Using Quantum ESPRESSO and revPBE, we obtained the band gap and ionisation energy of 10 films that contain cadmium, listed in the table that follows. All structures were taken from an earlier relaxation with PBEsol.

| crystal | crystal structure | film | band gap (eV) | ionisation energy (eV) |
|---|---|---|---|---|
| MgCdSeS(11-20) | P3m1 | 8.3 Å | 2.470 | 6.2 |
| ZnCdTe2(110) | – | 9 Å, Te at the surface | 1.735 | 5.1 |
| CdTe(110) | zinc blende | 7.0 Å | 1.622 | 5.1 |
| CdHgTeS(11-20) | – | 8 Å, Te at the surface | 1.498 | 5.3 |
| CdHgS2(11-20) | – | 8 Å, S at the surface | 1.441 | 5.8 |
| CdHgSeS(11-20) | – | 8 Å, Se at the surface | 1.399 | 5.6 |
| ZnCdTeSe(110) | – | 9 Å, Se at the surface | 1.380 | 5.4 |
| ZnCdTeS(110) | – | 9 Å, S at the surface | 1.183 | 5.4 |
| CdSb(001) | Pbca | 17.1 Å | 0.463 | 4.3 |
| ZnCdO2(010) | Pmc2_1 | 18.0 Å | 0.376 | 5.4 |

The band gap and the ionisation energy do not appear to be related in any systematic way here. MgCdSeS(11-20) has the highest ionisation energy in the table, at 6.2 eV, and CdSb(001) has the lowest ionisation energy, at 4.3 eV. Splitting the table, we find a mean ionisation energy of 5.7 eV for the 5 crystals that contain sulfur and of 5.1 eV for all others.